**Computed minimum direct gaps for a set of crystals that contain fluorine**

The entries of the following table give the minimum direct gaps of 8 crystals that contain fluorine, as computed with G0W0@PBE in VASP 6.6.1. Structural relaxation had been carried out with r2SCAN before the properties were calculated. The mean atomic mass given in the table is not a calculated result but follows directly from the chemical formula.

| crystal | minimum direct gap (eV) | mean atomic mass (u) |
|---|---|---|
| Cd2HgF6 (P-3m1) | 4.0 | 59.9 |
| CdF2 (fluorite) | 6.1 | 50.1 |
| InF3 (ReO3 type) | 8.2 | 43.0 |
| KCdF3 (cubic perovskite) | 8.0 | 41.7 |
| YOF (half-Heusler) | 8.0 | 41.3 |
| KCdCO3F (P-6m2) | 4.1 | 32.9 |
| KZnF3 (cubic perovskite) | 9.2 | 32.3 |
| RbPF6 (R-3) | 12.2 | 28.8 |

The two ends of the range in minimum direct gap are marked by RbPF6, with 12.2 eV, and by Cd2HgF6, with 4.0 eV. The mean atomic mass and the minimum direct gap broadly move in opposite directions. Where the mean atomic mass is higher, the minimum direct gap is usually smaller. A counterexample is provided by InF3, whose mean atomic mass of 43.0 u is higher than the 32.9 u of KCdCO3F, while its minimum direct gap of 8.2 eV is larger than that of KCdCO3F, which is 4.1 eV. For KCdCO3F and KZnF3, the mean atomic mass takes almost the same value (32.9 u and 32.3 u), whereas the minimum direct gap clearly does not (4.1 eV and 9.2 eV).